The table lists the shear modulus, formation energy, band gap and lattice parameter a of 7 crystals of space group P31m. All values were calculated with PBEsol in GPAW.

| crystal | shear modulus (GPa) | formation energy (eV/atom) | band gap (eV) | a (Å) |
|---|---|---|---|---|
| Zn6TeS5 | 31.8 | -0.73 | 1.70 | 6.6876 |
| Al3Ga2BAs6 | 45.2 | -0.26 | 0.61 | 6.7477 |
| Al3GaB2As6 | 51.8 | -0.13 | 0.54 | 6.5344 |
| Al2GaAg3S6 | 33.1 | -0.63 | 1.30 | 6.0932 |
| AlGa2Ag3S6 | 30.4 | -0.53 | 0.94 | 6.1255 |
| Si5GeSn3C9 | 130.8 | 0.28 | 0.73 | 5.6486 |
| Al6SbAs3P2 | 37.7 | -0.41 | 1.56 | 6.9495 |

Of all the crystals, Si5GeSn3C9 has the highest shear modulus. It is 130.8 GPa. At the other end stands AlGa2Ag3S6, with 30.4 GPa. Sort the crystals by shear modulus. The formation energy then mostly grows as well. So a higher shear modulus tends to mean a higher formation energy.

Not every pair follows the trend. Take Zn6TeS5 and AlGa2Ag3S6, with a shear modulus of 31.8 GPa and 30.4 GPa. The formation energy values are -0.73 eV/atom and -0.53 eV/atom. So the formation energy of Zn6TeS5 is lower, against the trend. 3 crystals in the table contain sulfur. Their mean shear modulus is 31.8 GPa. The other crystals have a mean shear modulus of 66.4 GPa.